Calculations with r2SCAN in GPAW 26.7.0 have now been completed for 8 crystals that contain oxygen, and the table presents the resulting band gap and net spin moment per atom. Before the present calculations, PBEsol had been used to relax the crystal structures. It should be stated that the mean atomic mass follows from the formula alone and is not a calculated quantity.

```
crystal    structure  band gap (eV)  net moment per atom (μB)  mean atomic mass (u)
VIr3O6            R3            0.5                       0.2                 72.36
Sc2TiBiO6         R3            0.6                       0.1                 44.28
CsVMo2O8       P-3m1            0.0                       0.2                 41.98
NiO             R-3m            2.4                       0.0                 37.35
NbCrO4         I-4m2            0.2                       0.5                 34.82
InFeH2O4        Amm2            1.7                       0.0                 29.58
MgCr2O4     I4_1/amd            2.6                       0.0                 27.47
CaCoSi2O6       C2/c            1.3                       0.3                 25.12
```

Where the net spin moment per atom is larger, the band gap is usually smaller. This does not hold for CaCoSi2O6 and VIr3O6. The net spin moment per atom is 0.3 μB for CaCoSi2O6 and 0.2 μB for VIr3O6, while the band gap is 1.3 eV and 0.5 eV, so the band gap of CaCoSi2O6 is larger. The present calculations do not address whether all of these crystals can be made. Certain of them exist only on paper.